Crystals that contain silicon: calculated shear modulus and volume per atom

This entry collects shear modulus and volume per atom for 8 crystals that contain silicon. The values come from PET-OMAD-S calculations carried out in UPET 0.3.1.

| crystal | structure | shear modulus (GPa) | volume per atom (Å³) |
|---|---|---|---|
| SiSn7 | P3m1 | 18.9 | 32.7 |
| W2Si3C5 | R3m | 96.2 | 11.2 |
| CuSiAsS | R3m | 37.7 | 18.7 |
| Si7Ge5 | P3m1 | 46.0 | 21.0 |
| Si8Sn3C | Cm | 42.5 | 21.0 |
| Si5Sn3 | R3m | 29.9 | 25.0 |
| WMoSi2Ge2 | P4mm | 147.3 | 14.1 |
| Si3Ge3PbC | P3m1 | 44.9 | 20.5 |

Of the crystals listed, WMoSi2Ge2 has the highest shear modulus (147.3 GPa) and SiSn7 the lowest (18.9 GPa). There is a broad tendency for the shear modulus to fall as the volume per atom rises, with some exceptions. Compare Si7Ge5 and CuSiAsS: the volume per atom is larger for Si7Ge5 (21.0 Å³ as opposed to 18.7 Å³), yet the shear modulus of Si7Ge5 is higher, at 46.0 GPa against 37.7 GPa. The 3 crystals that contain tin have a mean shear modulus of 30.4 GPa. For the remainder the mean is 74.4 GPa.